Listed here are 14 crystals that contain hafnium together with their longitudinal speed of sound, Debye temperature and shear modulus, which were computed with SevenNet-l3i5 using SevenNet. The mean atomic mass listed in the table is not a result of the calculations but follows directly from the chemical formula. These results say nothing about whether each of the crystals can be made, and several exist only on paper.

<table>
<tr><th>crystal</th><th>longitudinal speed of sound (km/s)</th><th>mean atomic mass (u)</th><th>elastic Debye temperature (K)</th><th>shear modulus (GPa)</th></tr>
<tr><td>Cs2HfI3Br3 (R3m)</td><td>1.623</td><td>118</td><td>80.3</td><td>3</td></tr>
<tr><td>Hf2MnCo (I4mm)</td><td>4.026</td><td>118</td><td>191.4</td><td>25</td></tr>
<tr><td>ZrHfO4 (P2_1/m)</td><td>4.869</td><td>56</td><td>329.6</td><td>39</td></tr>
<tr><td>Hf5MnAs4 (C2/m)</td><td>4.083</td><td>125</td><td>258.5</td><td>47</td></tr>
<tr><td>Hf3Co3SiGe2 (P-6)</td><td>4.707</td><td>98</td><td>311.2</td><td>57</td></tr>
<tr><td>HfNbO4 (I-4m2)</td><td>5.668</td><td>56</td><td>292.1</td><td>29</td></tr>
<tr><td>ZrHfPb2O6 (Cm)</td><td>4.675</td><td>78</td><td>333.6</td><td>53</td></tr>
<tr><td>SrHf2PbO6 (P4/mmm)</td><td>5.686</td><td>75</td><td>433.5</td><td>88</td></tr>
<tr><td>HfSnO4 (C2/m)</td><td>5.639</td><td>60</td><td>349.5</td><td>45</td></tr>
<tr><td>HfSi3Se8 (C2/m)</td><td>3.830</td><td>75</td><td>251.4</td><td>25</td></tr>
<tr><td>Hf5SiN8 (R-3m)</td><td>5.461</td><td>74</td><td>376.4</td><td>67</td></tr>
<tr><td>Ca2HfRuO6 (C2/m)</td><td>6.426</td><td>46</td><td>458.9</td><td>62</td></tr>
<tr><td>HfTiTaNbO8 (Cmm2)</td><td>6.404</td><td>52</td><td>470.0</td><td>75</td></tr>
<tr><td>ZrHfN2 (P4/nmm)</td><td>6.327</td><td>74</td><td>497.2</td><td>121</td></tr>
</table>

The shear modulus and the Debye temperature tend to rise together: where the shear modulus is higher, the Debye temperature is mostly higher too. This is not without exceptions. Hf3Co3SiGe2, whose shear modulus of 57 GPa is higher than that of HfSnO4 (45 GPa), has a Debye temperature of 311.2 K, which is lower than the 349.5 K of HfSnO4.